# Computed maximum atomic spin moment and density of states near the Fermi level for a set of scandium-doped crystals

This table shows the maximum atomic spin moment and density of states near the Fermi level of 7 scandium-doped crystals. None of the values is measured: all were calculated in VASP with r2SCAN.

```json
[
  {"crystal": "Fe", "crystal structure": "bcc", "defect": "Sc-doped, cell of 32 atoms", "max. spin moment of an atom (μB)": 2.7, "DOS within 0.4 eV of the Fermi level (states/eV per atom)": 0.79},
  {"crystal": "Ba2AlOsO6", "crystal structure": "Fm-3m", "defect": "Sc-doped, cell of 30 atoms", "max. spin moment of an atom (μB)": 1.9, "DOS within 0.4 eV of the Fermi level (states/eV per atom)": 0.16},
  {"crystal": "Mg2VO4", "crystal structure": "spinel", "defect": "Sc-doped, cell of 28 atoms", "max. spin moment of an atom (μB)": 1.0, "DOS within 0.4 eV of the Fermi level (states/eV per atom)": 0.24},
  {"crystal": "Ni", "crystal structure": "fcc", "defect": "Sc-doped, cell of 27 atoms", "max. spin moment of an atom (μB)": 0.8, "DOS within 0.4 eV of the Fermi level (states/eV per atom)": 1.15},
  {"crystal": "MnRu2Sb", "crystal structure": "Heusler", "defect": "Sc-doped, cell of 32 atoms", "max. spin moment of an atom (μB)": 3.8, "DOS within 0.4 eV of the Fermi level (states/eV per atom)": 0.47},
  {"crystal": "CrO2", "crystal structure": "P4_2/mnm", "defect": "Sc-doped, cell of 24 atoms", "max. spin moment of an atom (μB)": 2.3, "DOS within 0.4 eV of the Fermi level (states/eV per atom)": 0.31},
  {"crystal": "Sr2HfCrO6", "crystal structure": "Fm-3m", "defect": "Sc-doped, cell of 40 atoms", "max. spin moment of an atom (μB)": 1.8, "DOS within 0.4 eV of the Fermi level (states/eV per atom)": 0.18}
]
```

In this table the maximum atomic spin moment and the density of states near the Fermi level show no clear relation to each other.